**Crystals that contain carbon: formation energy and maximum atomic spin moment**

VASP 6.6.1 calculations at the PBE level gave the formation energy and maximum atomic spin moment of 8 crystals that contain carbon shown in the table. The mean atomic mass is not a result of the calculations. It follows directly from the chemical formula.

| crystal | structure | mean atomic mass (u) | formation energy (eV/atom) | max. spin moment of an atom (μB) |
|---|---|---|---|---|
| NiIrC | Fdd2 | 87.64 | 0.41 | 0.0 |
| TaCoC2 | Pnma | 65.98 | 0.17 | 0.0 |
| Lu2MnCrC4 | Pmmn | 63.11 | -0.26 | 2.0 |
| ZnFe6HgC2 | Fm-3m | 62.51 | 0.11 | 1.5 |
| Cd2Fe3Ni3C2 | P4mm | 59.25 | 0.07 | 1.9 |
| Nb4V2BC4 | C2/m | 48.40 | -0.49 | 0.0 |
| ZrNiC2 | Pnma | 43.48 | 0.13 | 0.0 |
| MnNiC2O6 | R-3 | 23.36 | -1.31 | 4.5 |

There is a tendency for the maximum atomic spin moment to be smaller in crystals whose formation energy is higher. This does not hold for ZnFe6HgC2 and Nb4V2BC4: ZnFe6HgC2 has the higher formation energy of the two, 0.11 eV/atom compared with -0.49 eV/atom, while its maximum atomic spin moment of 1.5 μB is larger than the 0.0 μB of Nb4V2BC4.